The formation energies of crystals that contain titanium from calculation

Below are the formation energies of 10 crystals that contain titanium. They were calculated, not measured. The method was PBEsol, and the program was VASP 6.6.1. The mean atomic mass is not a result of the calculations. It follows from the formula.

| crystal | formation energy (eV/atom) | mean atomic mass (u) |
|---|---|---|
| TiNbSn2O6 (I4mm) | -2.21 | 47.4 |
| ZrHfTiGeO8 (P2) | -2.97 | 43.2 |
| TiTa5C6 (Cmmm) | -0.74 | 85.4 |
| Ti6TaCu4Mo (I4/mmm) | -0.04 | 68.2 |
| TiNb3Co8 (P3m1) | -0.24 | 66.5 |
| TiW6 (Fmmm) | -0.03 | 164.4 |
| ZrTi2NbO8 (I-4m2) | -2.97 | 34.0 |
| TiGe2O6 (C2) | -2.15 | 32.1 |
| TiNi8Si6Ge (R3) | -0.50 | 47.4 |
| TiSnCl6 (Fm-3m) | -1.30 | 47.4 |

Crystals with a higher mean atomic mass mostly have a higher formation energy as well. Compare ZrHfTiGeO8 with TiGe2O6. ZrHfTiGeO8 has the higher mean atomic mass of the two, 43.2 u against 32.1 u. Its formation energy is still lower, -2.97 eV/atom against -2.15 eV/atom. This pair is an exception. Split the table into the 4 crystals that contain oxygen and the others. The mean formation energy is -2.58 eV/atom in the first group. It is -0.47 eV/atom in the second.